Consider the following 7 crystals that contain fluorine. Their band gaps were calculated using GPAW 26.7.0 at the LDA level, and the results are given in the table. All geometries were taken from earlier relaxations with PBEsol. The mean atomic mass listed here is fixed by the formula and is not part of the computed data.

| crystal | band gap (eV) | mean atomic mass (u) |
|---|---|---|
| Mg2NF (I4_1/amd) | 2.183 | 20.4 |
| CaLiAlF6 (P312) | 7.545 | 20.9 |
| ScF3 (ReO3 type) | 5.954 | 25.5 |
| Rb2LiRhF6 (P-3m1) | 2.085 | 39.5 |
| Na8Tl2Br2Cl3F5 (Pm) | 1.351 | 47.7 |
| HfGaP2F (P-6m2) | 0.000 | 65.8 |
| CeTl3F6 (Fm-3m) | 0.000 | 86.7 |

The band gap and the mean atomic mass broadly move in opposite directions: the crystals with a larger band gap are, for the most part, those with a lower mean atomic mass. Compare CaLiAlF6 with Mg2NF. The band gap of CaLiAlF6 is larger (7.545 eV against 2.183 eV), while its mean atomic mass is higher (20.9 u against 20.4 u).